Results for arsenic vacancies in crystals that contain arsenic: maximum atomic spin moment, outward shift of the neighbours, defect formation energy and maximum shift of a host atom

The following 8 arsenic vacancies in crystals that contain arsenic are shown with maximum atomic spin moment, outward shift of the neighbours, defect formation energy and maximum shift of a host atom. The calculations used PBEsol and were run in VASP.

```
crystal	crystal structure	defect	max. spin moment of an atom (μB)	mean outward shift of neighbours (Å)	defect formation energy (eV)	max. shift of a host atom (Å)
Al3BAs2P2	P3m1	As vacancy (next to 1 Al and 3 B), cell of 31 atoms	0.157	0.76	1.993	1.08
B3SbAs2	P3m1	As vacancy (site 1 of 2), cell of 23 atoms	0.304	0.73	4.336	0.92
AlBAs2	I2_12_12_1	As vacancy (site 3 of 3), cell of 31 atoms	0.135	0.43	2.899	0.58
CdCoAs	P4/nmm	As vacancy, cell of 23 atoms	0.634	0.24	1.489	0.55
CaCo2As2	I4/mmm	As vacancy, cell of 24 atoms	0.471	0.01	3.139	0.11
SrCo2As2	I4/mmm	As vacancy, cell of 24 atoms	0.204	-0.01	3.087	0.09
K5SnAs3	P2_1/c	As vacancy (6-fold site), cell of 35 atoms	0.090	-0.15	1.482	0.35
Al2AsP	R3m	As vacancy, cell of 27 atoms	0.109	-0.28	3.817	0.38
```

The maximum shift of a host atom and the outward shift of the neighbours tend to go together. A larger maximum shift of a host atom usually comes with a larger outward shift of the neighbours. One exception is the As vacancy in Al2AsP against the As vacancy in CaCo2As2. The As vacancy in Al2AsP has the larger maximum shift of a host atom (0.38 Å against 0.11 Å), but its outward shift of the neighbours is smaller: -0.28 Å against 0.01 Å. The mean outward shift of the neighbours is 0.64 Å for the 3 crystals that contain boron and -0.04 Å for the rest. The outward shift of the neighbours is largest for the As vacancy in Al3BAs2P2 (0.76 Å) and smallest for the As vacancy in Al2AsP (-0.28 Å). The defects carry no charge. Atoms are exchanged with the pure elements in the energies given.